**Crystals of four elements: bulk modulus and longitudinal speed of sound**

For 16 crystals of four elements, bulk modulus and longitudinal speed of sound were calculated with PET-OMat-S using UPET. The results are listed below.

```
crystal      structure  bulk modulus (GPa)  longitudinal speed of sound (km/s)
NbVCrN3          P-62m                 273                                8.26
TaV4CrO12         Cmmm                 217                                8.07
ZrNb5CN5          P3m1                 297                                7.99
TaNbAl2O8           Cm                 177                                7.35
Sc2AlBP4            Cm                  75                                6.48
Nb3Co2NiRu6       Pmm2                 239                                6.03
YAlIn2N4            Cm                 126                                5.95
Ta2ReMoP4         P3m1                 210                                5.92
Al4Co2CuPt          P1                 151                                5.66
WMoN3F3             Cm                  90                                5.50
Li3Fe3PtO8        R-3m                 101                                5.47
MnAlNiIr          Pmmm                 184                                5.07
Li4VInO6            Cm                  53                                5.06
CdPbTeSe           R3m                  46                                2.99
Ge2Sn2Te3Se         Cm                  29                                2.94
Hg5TeSeS3          R3m                  42                                2.86
```

In most pairs of crystals, the one with the higher bulk modulus also has the higher longitudinal speed of sound. MnAlNiIr and Sc2AlBP4 do not fit this pattern. Bulk modulus is higher for MnAlNiIr (184 GPa against 75 GPa), while its longitudinal speed of sound is lower (5.07 km/s against 6.48 km/s). NbVCrN3 has the highest longitudinal speed of sound, 8.26 km/s, and Hg5TeSeS3 the lowest, 2.86 km/s. Of the crystals, 3 contain selenium. Their longitudinal speed of sound averages 2.93 km/s, against 6.37 km/s for the remainder.

Some of these crystals exist only on paper. Calculations of this kind cannot show whether all of them can be made.